Crystals that contain tin compared by minimum direct gap and volume per atom

This table holds minimum direct gap and volume per atom for 17 crystals that contain tin. The values come from PW91 calculations run in GPAW. Mean atomic masses are listed for reference. They follow from the formula alone.

```
crystal            structure  mean atomic mass (u)  minimum direct gap (eV)  volume per atom (Å³)
TiNiSn          half-Heusler                 75.09                      1.2                 17.46
SnO2                P4_2/nmc                 50.24                      0.9                 11.78
Si2SnO6                 C222                 30.10                      3.3                 16.62
Si3Sn                    R3m                 50.74                      0.3                 23.94
Cs2SnCl6               Fm-3m                 66.36                      2.7                 34.06
HfSnTe2Se2                C2                118.39                      0.5                 37.75
SnSiO4                   I-4                 35.13                      3.5                 18.46
SnSiO4                  Cmmm                 35.13                      1.9                 10.18
Cs2SnI6                Fm-3m                127.33                      0.2                 48.13
SrCaSn2O6             P4/mmm                 46.11                      2.2                 13.51
ZnSn2SeS2               P3m1                 74.32                      1.7                 31.35
K4SnTe4                P-43m                 87.28                      0.9                 42.83
SnPbO3      cubic perovskite                 74.78                      2.2                 13.87
ZrNiSn          half-Heusler                 89.54                      0.9                 19.28
SnClF                 P4/nmm                 57.72                      2.9                 20.03
SnSiO4                 F-43m                 35.13                      2.8                 22.78
Cs2SnBr6               Fm-3m                 95.99                      1.4                 39.31
```

No crystal here exceeds the volume per atom of Cs2SnI6, which is 48.13 Å³, and none falls below that of SnSiO4 (Cmmm), which is 10.18 Å³. In most pairs, the crystal with the higher mean atomic mass also has the larger volume per atom.

Compare SnPbO3 with SnSiO4 (F-43m). With 74.78 u, SnPbO3 has a higher mean atomic mass than SnSiO4 (F-43m) (35.13 u), and still its volume per atom of 13.87 Å³ is smaller than that of SnSiO4 (F-43m), which is 22.78 Å³. The same happens for TiNiSn and Si3Sn. Although TiNiSn has the higher mean atomic mass of the two (75.09 u for TiNiSn, 50.74 u for Si3Sn), its volume per atom is smaller, with 17.46 Å³ against 23.94 Å³ for Si3Sn. Replacing one element by its heavier group neighbours, as in Cs2SnCl6 34.06 Å³, Cs2SnBr6 39.31 Å³, Cs2SnI6 48.13 Å³, increases the volume per atom each time.